For 11 crystals that contain phosphorus the mean nearest-neighbour distance, elastic constant C44 and density were computed with GFN1-xTB, using tblite 0.8.0, and the results are listed below.

```
crystal      structure  mean nearest-neighbour distance (Å)  C44 (GPa)  density (g/cm³)
B4AsP3             R3m                                 1.99        121              3.6
Al2AsP           F-43m                                 2.39         45              3.1
GaInAsP3          P3m1                                 2.39         33              4.3
Al2GaP3           P3m1                                 2.41         32              2.8
AlGa2P3           P3m1                                 2.42         34              3.2
Al5In2P7         I-4m2                                 2.43         40              3.0
AlGa3SbP3         P3m1                                 2.43         25              4.0
Ga5InAs3P3        P3m1                                 2.45         25              4.6
Ga2InAsP2        I-4m2                                 2.45         42              4.6
Ga2In5As3P4        R3m                                 2.52         16              4.9
In6AsP5             R3                                 2.59         19              4.7
```

B4AsP3 has the highest elastic constant C44, at 121 GPa, while Ga2In5As3P4 has the lowest, at 16 GPa. In most cases, a crystal whose elastic constant C44 is higher has a mean nearest-neighbour distance that is smaller. An example that does not fit is Ga2InAsP2 against Al2GaP3: 42 GPa against 32 GPa in elastic constant C44, but 2.45 Å against 2.41 Å in mean nearest-neighbour distance, so the mean nearest-neighbour distance of Ga2InAsP2 is larger. Likewise, Al5In2P7 has a higher elastic constant C44 than GaInAsP3 (40 GPa and 33 GPa), while the mean nearest-neighbour distance of Al5In2P7, 2.43 Å, is larger than the 2.39 Å found for GaInAsP3. One caveat: whether all of these crystals can be made is not something this kind of calculation answers, and some exist only on paper.